The table collects the calculated formation energy, elastic constant C13 and elastic constant C12 of 13 crystals that contain sodium, obtained with MACE-MPA-0+D3(BJ) as implemented in MACE. The column of mean atomic masses is given by the formula of each crystal rather than by the calculations.

```
crystal               formation energy (eV/atom)  C13 (GPa)  mean atomic mass (u)  C12 (GPa)
NaLiTaNbSe6 (R3)                           -0.73      33.51                    78         33
NaLiTa2O6 (R3)                             -2.87      79.96                    49         57
NaLaTi2O6 (P4/mmm)                         -3.26     132.27                    35        102
NaNbS3 (R3c)                               -0.95      41.82                    42         59
NaTaSO2 (P4/mmm)                           -2.19      45.26                    54         71
Na2InAgO2 (I4mm)                           -0.94      29.33                    50         12
Na2GaH4ClO4 (P4/nmm)                       -1.65      25.02                    18         20
BaNa2MgN2O8 (P-3)                          -1.42      38.11                    26         74
NaTaO3 (P4/mbm)                            -2.86      67.85                    50         83
NaTaO3 (R-3)                               -2.83      30.76                    50         91
Na2TaNbO6 (P4/mmm)                         -2.71      76.13                    42         77
RbNaSeO4 (P-3m1)                           -1.55       8.83                    36         24
Na3AgO2 (R-3m)                             -0.95      24.05                    35         40
```

- In most cases, the elastic constant C13 is higher where the elastic constant C12 is higher.
- One deviation is seen for NaTaO3 (R-3) compared with NaLiTa2O6: the elastic constant C12 is higher for NaTaO3 (R-3) (91 GPa) than for NaLiTa2O6 (57 GPa), whereas the elastic constant C13 of NaTaO3 (R-3) (30.76 GPa) is lower than that of NaLiTa2O6 (79.96 GPa).
- The elastic constant C13 is highest for NaLaTi2O6 (132.27 GPa) and lowest for RbNaSeO4 (8.83 GPa).